The table collects the calculated density, density of states near the Fermi level and lattice parameter a of 9 crystals of the NiAs type, obtained with LDA as implemented in VASP. Unlike the other quantities, the mean atomic mass was not calculated but derived from the formula.

| crystal | density (g/cm³) | DOS within 0.2 eV of the Fermi level (states/eV per atom) | mean atomic mass (u) | a (Å) |
|---|---|---|---|---|
| PtBi | 15.08 | 0.45 | 202 | 4.3366 |
| NbC | 7.90 | 0.50 | 52 | 3.0987 |
| WN | 16.73 | 0.38 | 99 | 2.8145 |
| LaH | 6.96 | 0.67 | 70 | 3.4163 |
| PdSb | 9.58 | 0.43 | 114 | 4.0634 |
| SiC | 4.04 | 0.11 | 20 | 2.8421 |
| FeSi | 6.47 | 0.89 | 42 | 2.6845 |
| VP | 5.37 | 0.60 | 41 | 3.0670 |
| NiSe | 7.95 | 0.60 | 69 | 3.6263 |

Values of the lattice parameter a range from 2.6845 Å for FeSi to 4.3366 Å for PtBi. Crystals with a larger lattice parameter a tend to have a higher mean atomic mass as well.

One deviation is seen for NbC compared with WN: the lattice parameter a is larger for NbC (3.0987 Å) than for WN (2.8145 Å), whereas the mean atomic mass of NbC (52 u) is lower than that of WN (99 u). The mean atomic mass of WN is 99 u, that of SiC is 20 u, although their lattice parameters a are close, at 2.8145 Å and 2.8421 Å.